Calculated values only: band gaps of 6 crystals that contain nitrogen, obtained with GPAW at the PBE+D3 level. Structures used here were first relaxed at the PBE level. The column for mean atomic mass is taken from the formula of each crystal.

```
crystal     structure  mean atomic mass (u)  band gap (eV)
SiGeN2O          P2_1                  28.9          3.609
Si3GeSn2N8         Pm                  36.2          1.807
Ga2InN3        Cmc2_1                  49.4          0.939
Ga2InN3        P6_3mc                  49.4          0.483
AlIn3N4            Pm                  53.4          0.293
AlGa2As2N        P3m1                  55.0          0.000
```

In general, the band gap falls as the mean atomic mass rises, with a few departures. At 3.609 eV, the band gap of SiGeN2O is the largest in the set, while AlGa2As2N sits at the bottom with 0.000 eV. Mean band gap: 0.474 eV for the 3 crystals that contain gallium, 1.903 eV for all others.